# Calculated effective electron mass and effective hole mass for crystals of two elements

Using SCAN in VASP 6.6.1, we calculated the effective electron mass and effective hole mass of 9 crystals of two elements, which the table below summarizes. The geometries entering these calculations had been relaxed with PBEsol. The mean atomic mass is not a calculated result but follows directly from the chemical formula.

| crystal | mean atomic mass (u) | electron mass (mₑ) | hole mass (mₑ) |
|---|---|---|---|
| TiO2 (fluorite) | 27 | 0.81 | 0.568 |
| BaI2 (Pnma) | 130 | 0.55 | 0.882 |
| Si3N4 (P6_3/m) | 20 | 0.49 | 1.017 |
| SiC (R3m) | 20 | 0.46 | 0.590 |
| Si5Ge3 (Cm) | 45 | 0.26 | 0.181 |
| Si5Sn3 (Cm) | 62 | 0.24 | 0.140 |
| SiSn (R3m) | 73 | 0.14 | 0.125 |
| CdTe (wurtzite) | 120 | 0.08 | 0.215 |
| CdTe (zinc blende) | 120 | 0.08 | 0.181 |

Crystals with a larger effective hole mass tend to have a larger effective electron mass as well. The trend does not hold for CdTe (wurtzite) and Si5Sn3. Although the effective hole mass of CdTe (wurtzite) is larger (0.215 mₑ compared with 0.140 mₑ), its effective electron mass is smaller, at 0.08 mₑ against 0.24 mₑ.